The table lists mean nearest-neighbour distances for 12 crystals that contain hafnium, calculated with PET-OMat-S in UPET 0.3.1. Mean atomic masses are obtained from the formulas, not from the calculations.

| crystal | structure | mean atomic mass (u) | mean nearest-neighbour distance (Å) |
|---|---|---|---|
| HfTiGe2O8 | Immm | 41.6 | 1.948 |
| Hf2WGeO8 | P2 | 61.8 | 1.992 |
| HfSn2N4 | P2_1/m | 67.4 | 2.055 |
| ZrHfPb2O6 | I4mm | 78.0 | 2.147 |
| HfPbO3 | P4mm | 86.7 | 2.153 |
| HfTa5N6 | P-6m2 | 97.3 | 2.215 |
| Hf2Ta3C5 | R-3m | 96.0 | 2.260 |
| Hf6CN5 | P-3m1 | 96.1 | 2.268 |
| HfTiSiGe | P2_1/m | 81.8 | 2.582 |
| HfNbSi2Ge2 | C2 | 78.8 | 2.639 |
| Hf2Si2TeS | P4mm | 95.5 | 2.672 |
| HfZnBi | Pmmn | 151.0 | 2.963 |

On the whole, mean nearest-neighbour distance follows mean atomic mass. Entries with a higher mean atomic mass mostly show a larger mean nearest-neighbour distance. HfTa5N6 and HfNbSi2Ge2 deviate from this tendency. HfTa5N6 has the higher mean atomic mass of the two (97.3 u against 78.8 u), yet its mean nearest-neighbour distance is smaller than that of HfNbSi2Ge2 (2.215 Å against 2.639 Å).

These results do not establish that all listed crystals can be made, and some of them exist only on paper.